The following table gives the calculated effective hole mass and density of 12 crystals of space group Cmcm. The calculations were carried out with r2SCAN in VASP 6.6.1.

```
crystal   hole mass (mₑ)  density (g/cm³)
AgPbI3              0.64              6.3
TlGeI3              0.44              5.9
TlCu2Br3            1.34              5.8
InPbI3              1.07              5.6
Ca3Sn2O7            1.84              4.9
Ca4BiSbO            0.26              4.6
ZrAl2O5             1.18              4.2
TiAl2O5             1.05              3.7
RbHO                2.01              3.4
NaBBr4              2.34              3.2
K2SeOF4             6.44              3.2
CsNaCl2             1.54              3.1
```

In general, a larger effective hole mass is accompanied by a lower density, although the relation is not strict. An exception is provided by TlCu2Br3 and Ca4BiSbO. The effective hole mass is larger for TlCu2Br3, at 1.34 mₑ compared with 0.26 mₑ, yet the density of TlCu2Br3 is higher, at 5.8 g/cm³ compared with 4.6 g/cm³.